### Calculated mean nearest-neighbour distance and elastic constant C12 for crystals of three elements

Below are mean nearest-neighbour distance and elastic constant C12 for 13 crystals of three elements. They come from calculations with SevenNet-l3i5, carried out in SevenNet.

| crystal | mean nearest-neighbour distance (Å) | C12 (GPa) |
|---|---|---|
| Ga2CO (P3m1) | 1.98 | 136 |
| BaRuBi2 (I4/mmm) | 3.09 | 45 |
| LaAl2Ga2 (P-3m1) | 2.72 | 51 |
| Sc4Ti3O12 (R-3) | 2.00 | 162 |
| SiSn3C4 (P-43m) | 2.03 | 103 |
| Mg4SiGe (P4/mmm) | 2.76 | 39 |
| Si3Ge5Sn2 (R3m) | 2.48 | 51 |
| Cu2AgSn2 (P3m1) | 2.69 | 88 |
| SrTiO3 (R3m) | 2.06 | 85 |
| MnAg2Sn (Heusler) | 2.90 | 101 |
| ScAlO3 (R3) | 1.96 | 131 |
| TiTa2Co9 (P-3m1) | 2.56 | 162 |
| In2Cu9Au (P3m1) | 2.60 | 104 |

A pair close in elastic constant C12 but not in mean nearest-neighbour distance is SiSn3C4 and In2Cu9Au: elastic constant C12 103 GPa and 104 GPa, mean nearest-neighbour distance 2.03 Å and 2.60 Å. Crystals with a higher elastic constant C12 tend to have a smaller mean nearest-neighbour distance, though not in every case. For MnAg2Sn and Si3Ge5Sn2 the order is different: MnAg2Sn has the higher elastic constant C12 (101 GPa versus 51 GPa), while its mean nearest-neighbour distance (2.90 Å) is larger than that of Si3Ge5Sn2 (2.48 Å). TiTa2Co9 and SiSn3C4 form another exception: TiTa2Co9 has the higher elastic constant C12 (162 GPa against 103 GPa), yet its mean nearest-neighbour distance, 2.56 Å, is larger than the 2.03 Å of SiSn3C4. For the 3 entries that contain titanium, the mean elastic constant C12 is 136 GPa. The remaining entries give 85 GPa.